### How crystals of space group C222 compare in Poisson's ratio, formation energy and shear modulus

For 9 crystals of space group C222, the Poisson's ratio, formation energy and shear modulus were calculated with PBEsol in the unnamed plane-wave code, and the table gathers the results.

\begin{tabular}{lrrr}
\hline
crystal & Poisson's ratio & formation energy (eV/atom) & shear modulus (GPa) \\
\hline
Ti2TaSi6 & 0.1741 & -0.6497 & 140.9 \\
Ti2TaSi4Ge2 & 0.1763 & -0.5683 & 131.7 \\
Ti2NbSi4Ge2 & 0.1755 & -0.5968 & 129.5 \\
Ti2VSi4Ge2 & 0.1732 & -0.5529 & 128.9 \\
TaNb2Ge6 & 0.2066 & -0.4068 & 117.8 \\
TaW2Ge6 & 0.2356 & -0.0706 & 116.3 \\
Zr2TaGe6 & 0.1967 & -0.5337 & 104.7 \\
V2Zn3Al3 & 0.2684 & -0.0816 & 65.6 \\
Zn3CdAs8 & 0.2769 & -0.0520 & 27.4 \\
\hline
\end{tabular}

No other crystal in the table reaches the formation energy of Zn3CdAs8, −0.0520 eV/atom, and none falls below that of Ti2TaSi6, −0.6497 eV/atom. Crystals with a higher formation energy tend to have a lower shear modulus. One pair that goes against it is Ti2TaSi4Ge2 and Ti2NbSi4Ge2. Although Ti2TaSi4Ge2 has the higher formation energy, −0.5683 eV/atom compared with −0.5968 eV/atom, its shear modulus of 131.7 GPa is higher than the 129.5 GPa of Ti2NbSi4Ge2.